Defect formation energy and gap between filled and empty levels of point defects in crystals that contain indium

The defect formation energy and gap between filled and empty levels shown below were not measured but calculated, with PBE in VASP, for 7 point defects in crystals that contain indium.

<table>
<tr><th>crystal</th><th>crystal structure</th><th>defect</th><th>defect formation energy (eV)</th><th>gap between filled and empty levels (eV)</th></tr>
<tr><td>Ga2In3Sb2P3</td><td>R3m</td><td>In-on-Ga antisite (site 1 of 2), cell of 30 atoms</td><td>-0.01</td><td>0.070</td></tr>
<tr><td>GaInTeSe</td><td>–</td><td>Te-on-Se antisite, sheet, cell of 36 atoms</td><td>0.42</td><td>1.544</td></tr>
<tr><td>Al2In2AsP3</td><td>Amm2</td><td>As-on-Al antisite (next to 4 P), cell of 32 atoms</td><td>2.44</td><td>0.500</td></tr>
<tr><td>Ga5InP6</td><td>P3m1</td><td>P-on-Ga antisite (site 4 of 5), cell of 36 atoms</td><td>2.54</td><td>0.090</td></tr>
<tr><td>Al2In4AsP5</td><td>Pm</td><td>P vacancy (site 4 of 5), cell of 23 atoms</td><td>2.74</td><td>0.000</td></tr>
<tr><td>Al2GaInN4</td><td>Cm</td><td>N vacancy (site 8 of 8), cell of 31 atoms</td><td>2.86</td><td>0.000</td></tr>
<tr><td>AlIn3O6</td><td>R3</td><td>Al vacancy, cell of 39 atoms</td><td>12.15</td><td>0.000</td></tr>
</table>

As a rule of thumb for this table, a larger gap between filled and empty levels mostly comes with a lower defect formation energy, even if not every pair of crystals follows it. The comparison of the As-on-Al antisite in Al2In2AsP3 with the In-on-Ga antisite in Ga2In3Sb2P3 goes against the trend. Although the As-on-Al antisite in Al2In2AsP3 has the larger gap between filled and empty levels of the two, 0.500 eV rather than 0.070 eV, its defect formation energy is higher: 2.44 eV against -0.01 eV.